Table of mean nearest-neighbour distance and band gap for crystals that contain indium

This table holds calculated mean nearest-neighbour distance and band gap for 11 crystals that contain indium. The method is LAK, and the program is VASP 6.6.1. The mean atomic mass is read off the formula. It is not an output of the calculations.

```
crystal       structure  mean nearest-neighbour distance (Å)  band gap (eV)  mean atomic mass (u)
Al5InN6            C2/m                               2.0018          4.552                  27.8
Al2InN3            P3m1                               1.9255          1.841                  35.1
Al2InP3            P3m1                               2.4041          2.015                  43.6
ScIn3N4           Pm-3m                               2.3343          0.794                  55.7
InAgO2             R-3m                               2.1446          0.859                  63.7
Al2InAs3           P3m1                               2.5067          1.546                  65.6
AlIn4As2N3          R3m                               2.2390          0.000                  67.8
AlInAs2            P3m1                               2.5343          1.205                  72.9
In3BrCl2          P-6m2                               3.2952          1.905                  82.5
InPd          CsCl type                               2.8989          0.000                 110.6
InSb        zinc blende                               2.8995          0.000                 118.3
```

The mean nearest-neighbour distance ranges from 1.9255 Å for Al2InN3 up to 3.2952 Å for In3BrCl2. Crystals with a higher mean atomic mass mostly have a larger mean nearest-neighbour distance too. InAgO2 and Al2InP3 go against this. InAgO2 has the higher mean atomic mass, 63.7 u to 43.6 u, while its mean nearest-neighbour distance of 2.1446 Å is smaller than the 2.4041 Å of Al2InP3. Down one group of the periodic table: Al2InN3 1.9255 Å, Al2InP3 2.4041 Å, Al2InAs3 2.5067 Å. The mean nearest-neighbour distance goes up at each step.